## Crystals of space group I422 that contain fluorine: band gap on the k-point mesh and lattice parameter c

Calculations with PBE+U, performed in VASP, yield the band gap on the k-point mesh and lattice parameter c of the 18 crystals of space group I422 that contain fluorine listed below. A gap below 0.1 eV counts as zero.

```
crystal,gap on the k-point mesh (eV),c (Å)
SrMn2F8,3.4,11.462
LiYCo2F8,3.7,10.425
NaNi2BiF8,3.8,10.689
NaLuNi2F8,4.3,10.328
LiLaMn2F8,4.4,10.939
NaLaMn2F8,4.2,11.088
NaLuCo2F8,3.6,10.383
NaYNi2F8,4.3,10.471
CaFe2F8,2.9,10.942
CaMn2F8,3.3,10.756
CaNi2F8,1.7,10.565
BaMn2F8,3.5,12.219
MgNi2F8,1.5,9.735
MgCo2F8,2.1,9.530
KTbCo2F8,3.3,10.529
YTlNi2F8,3.6,10.271
NaLaCo2F8,3.1,10.870
BaFe2F8,2.8,12.469
```

- Of all crystals listed, BaFe2F8 has the largest lattice parameter c (12.469 Å) and MgCo2F8 the smallest (9.530 Å).
- Within this table, the band gap on the k-point mesh and the lattice parameter c show no clear relation.
- Averaged over the 5 crystals that contain manganese, the lattice parameter c is 11.293 Å, compared with 10.554 Å for the others.
- Descending the group in the series CaMn2F8 10.756 Å, SrMn2F8 11.462 Å, BaMn2F8 12.219 Å, the lattice parameter c grows from each member to the next.